### Defect formation energy and gap between filled and empty levels calculated for point defects in crystals that contain tantalum

The table below gives the defect formation energy and gap between filled and empty levels for 10 point defects in crystals that contain tantalum. All values were obtained from PBE calculations carried out in GPAW.

```
crystal    crystal structure                                             defect  defect formation energy (eV)  gap between filled and empty levels (eV)
TaNbO5                P2_1/m                Ta-on-Nb antisite, cell of 28 atoms                        -0.461                                     1.994
Ba2ScTaO6             P4/mmm                Sc-on-Ba antisite, cell of 30 atoms                         0.521                                     0.000
TaInSi2O8              I-4m2                   O interstitial, cell of 37 atoms                         2.577                                     3.074
TaNO                  P2_1/c                        N vacancy, cell of 23 atoms                         2.577                                     0.000
ScTaO4                  Cmmm                Ta-on-Sc antisite, cell of 24 atoms                         3.366                                     0.000
LuYTa2O8                  C2  Lu-on-Ta antisite (site 1 of 2), cell of 24 atoms                         3.913                                     0.089
Y2TaNbO8                  C2          O vacancy (site 4 of 4), cell of 23 atoms                         6.101                                     0.882
LaTaO4                P2_1/c                       Ta vacancy, cell of 23 atoms                        13.535                                     0.890
YTaO4                   P2/c                        Y vacancy, cell of 23 atoms                        14.272                                     0.114
TaInO4                  P2/c                       Ta vacancy, cell of 23 atoms                        17.631                                     0.022
```

Within this set, the defect formation energy and the gap between filled and empty levels show no clear relation to each other. The defects were treated as neutral, and their energies are referenced to atoms exchanged with the pure elements.